For 8 crystals of space group P-3m1, the table gives the lattice parameter c and minimum direct gap obtained from RPBE calculations in VASP 6.6.1. Unlike the other columns, the mean atomic mass comes from the formula rather than from the calculations.

| crystal | c (Å) | minimum direct gap (eV) | mean atomic mass (u) |
|---|---|---|---|
| ZrSiO4 | 10.342 | 4.009 | 30.6 |
| HfSiO4 | 10.229 | 3.964 | 45.1 |
| TiSiO4 | 9.607 | 3.159 | 23.3 |
| BaMg2P2 | 7.697 | 1.852 | 49.6 |
| SnSiO4 | 9.953 | 1.722 | 35.1 |
| SiCO4 | 8.099 | 1.415 | 17.3 |
| BaMg2Sb2 | 8.318 | 1.398 | 85.9 |
| BaMg2As2 | 7.878 | 1.314 | 67.2 |

The largest minimum direct gap in the table belongs to ZrSiO4 (4.009 eV), the smallest to BaMg2As2 (1.314 eV). The lattice parameter c and the minimum direct gap tend to rise together: crystals with a larger lattice parameter c mostly show a larger minimum direct gap. The tendency does not hold for BaMg2Sb2 and BaMg2P2. Of the two, BaMg2Sb2 has the larger lattice parameter c (8.318 Å against 7.697 Å), while its minimum direct gap is smaller: 1.398 eV against 1.852 eV. Down one group of the periodic table, the series BaMg2P2 1.852 eV, BaMg2As2 1.314 eV, BaMg2Sb2 1.398 eV shows a minimum direct gap that goes up at some steps and down at others.